Computed density, lattice parameter a and formation energy of crystals of the WC type that contain cobalt

I ran MACE-MPA-0 calculations in MACE for 10 crystals of the WC type that contain cobalt, and the table gives their density, lattice parameter a and formation energy. Mean atomic masses are taken from the formulas and are not calculated results.

| crystal | density (g/cm³) | mean atomic mass (u) | a (Å) | formation energy (eV/atom) |
|---|---|---|---|---|
| CoPt | 15.386 | 127 | 2.7203 | -0.0367 |
| CoW | 15.146 | 121 | 2.7011 | 0.2585 |
| CoAg | 9.403 | 83 | 2.7197 | 0.4528 |
| CoPd | 10.210 | 83 | 2.7013 | 0.1035 |
| CoRh | 10.421 | 81 | 2.6653 | 0.0503 |
| ZnCo | 8.389 | 62 | 2.5962 | 0.0326 |
| CoCu | 8.890 | 61 | 2.5001 | 0.1497 |
| MnCo | 9.021 | 57 | 2.4640 | 0.0068 |
| TiCo | 6.542 | 53 | 2.8111 | -0.0637 |
| MgCo | 4.801 | 42 | 2.7818 | 0.2873 |

The lattice parameter a does not follow the density in any clear way here. The largest lattice parameter a in the table belongs to TiCo (2.8111 Å), the smallest to MnCo (2.4640 Å).